For 15 films that contain tin, the surface energy and density of states near the Fermi level below were calculated with r2SCAN in the unnamed plane-wave code.

```
crystal,crystal structure,film,surface energy (J/m²),DOS within 0.2 eV of the Fermi level (states/eV per atom)
Cu3Sn(001),Pmmn,14.3 Å,0.89,0.346
TaSn2(101),I4/mcm,8.6 Å,1.07,0.451
Cu2SnTe3(010),Imm2,19.3 Å,0.30,0.078
Ni3Ag2Sn2(010),Cm,8.0 Å,1.12,0.583
CaRu4Sn6(001),I-42m,14.7 Å,1.48,0.677
Nb2VSn(010),Ama2,11.0 Å,2.13,0.971
Ni3Sn3Bi(010),Cm,10.2 Å,0.98,0.552
Cu2Sn3(0001),P6_3/mmc,12.6 Å,0.66,0.475
La2Sn(10-10),P6_3/mmc,19.7 Å,0.77,0.951
CuSn(10-10),NiAs type,14.3 Å,0.88,0.448
AuPdSn8(010),C222,11.5 Å,0.40,0.405
Na6ZnSn2(010),C2/m,8.2 Å,0.47,0.361
NiRuSiSn(100),Pmn2_1,3.7 Å,1.36,0.554
GeSn3C2(11-20),P3m1,5.7 Å,0.56,0.296
Pt2Sn3(0001),P6_3/mmc,19.5 Å,0.84,0.381
```

At 0.971 states/eV per atom, the density of states near the Fermi level of Nb2VSn(010) is the highest. At 0.078 states/eV per atom, that of Cu2SnTe3(010) is the lowest. As a tendency, the density of states near the Fermi level is higher where the surface energy is higher. Compare TaSn2(101) and La2Sn(10-10): TaSn2(101) has the higher surface energy (1.07 J/m², 0.77 J/m²), but the lower density of states near the Fermi level (0.451 states/eV per atom, 0.951 states/eV per atom). Likewise, Cu3Sn(001) has a higher surface energy than Cu2Sn3(0001), 0.89 J/m² compared with 0.66 J/m², and still its density of states near the Fermi level is lower, 0.346 states/eV per atom compared with 0.475 states/eV per atom. The mean density of states near the Fermi level is 0.337 states/eV per atom among the 4 crystals that contain copper and 0.562 states/eV per atom among the rest.